### Change in volume per atom, distance to the site's neighbours and maximum gap near the Fermi level of mercury-doped crystals

For 9 mercury-doped crystals, the table gives the change in volume per atom, distance to the site's neighbours and maximum gap near the Fermi level. These are calculated values, obtained with HSE06 in the unnamed plane-wave code.

| crystal | crystal structure | defect | change in volume (%) | mean distance to neighbours (Å) | max. gap near the Fermi level (eV) |
|---|---|---|---|---|---|
| CdS | wurtzite | Hg-doped, cell of 36 atoms | 0.1 | 2.5645 | 2.1 |
| ZnTe | P6_422 | Hg-doped, cell of 24 atoms | 1.6 | 2.8351 | 1.1 |
| CdSe | wurtzite | Hg-doped, cell of 36 atoms | 0.1 | 2.6747 | 1.4 |
| BP | wurtzite | Hg-doped, cell of 72 atoms | 2.4 | 2.3142 | 1.1 |
| Li2O | antifluorite | Hg-doped, cell of 48 atoms | 6.6 | 2.3460 | 2.7 |
| ZnCN2 | I-42d | Hg-doped, cell of 48 atoms | 2.3 | 2.2571 | 4.1 |
| CdP2 | Pna2_1 | Hg-doped, cell of 24 atoms | -0.2 | 2.5861 | 2.1 |
| CaAl2O4 | P2_1/m | Hg-doped, cell of 56 atoms | 3.2 | 2.1389 | 3.5 |
| ZnS | P6_3mc | Hg-doped, cell of 32 atoms | 1.7 | 2.5088 | 3.0 |

If we compare two crystals, the one with the larger distance to the site's neighbours will in most cases have the smaller maximum gap near the Fermi level. Hg-doped CdS and Hg-doped BP go against the tendency. Although the distance to the site's neighbours of Hg-doped CdS is larger (2.5645 Å versus 2.3142 Å), its maximum gap near the Fermi level is larger than that of Hg-doped BP (2.1 eV versus 1.1 eV).